### Calculated electron affinity, band gap and ionisation energy for single layers

Listed below are 11 single layers together with their electron affinity, band gap and ionisation energy. The values come from HSE06@PBE calculations performed in GPAW. Structural relaxation was carried out beforehand with PBEsol, and the resulting structures were used without further change.

```
crystal      electron affinity (eV)  band gap (eV)  ionisation energy (eV)
ZnPbCl6                        5.98            3.0                    9.00
ZnSnCl6                        4.41            4.5                    8.95
ZnHgCl4                        4.30            4.0                    8.32
KBiCl4                         4.40            3.7                    8.05
ZrHfS4                         4.84            2.0                    6.89
Sn3Se4S2                       4.96            1.7                    6.65
NbHgSeS2                       4.24            2.2                    6.48
GaIn5Te4Se2                    3.62            2.2                    5.85
PdPtTe2S2                      3.76            1.9                    5.66
HfMoSnS6                       5.19            0.5                    5.65
AlBP2                          3.34            2.3                    5.63
```

Of all entries, ZnSnCl6 shows the largest band gap (4.5 eV). At the other end stands HfMoSnS6, with 0.5 eV. Crystals with a higher ionisation energy tend to have a larger band gap as well, although the trend is not without exceptions. One departure concerns Sn3Se4S2 and AlBP2. The ionisation energy is 6.65 eV for Sn3Se4S2 and 5.63 eV for AlBP2, while the band gap is 1.7 eV and 2.3 eV respectively, so the band gap of Sn3Se4S2 is smaller despite the higher ionisation energy. For HfMoSnS6 the ionisation energy is 5.65 eV and the band gap 0.5 eV. For AlBP2 the values are 5.63 eV and 2.3 eV, so only the band gap differs appreciably.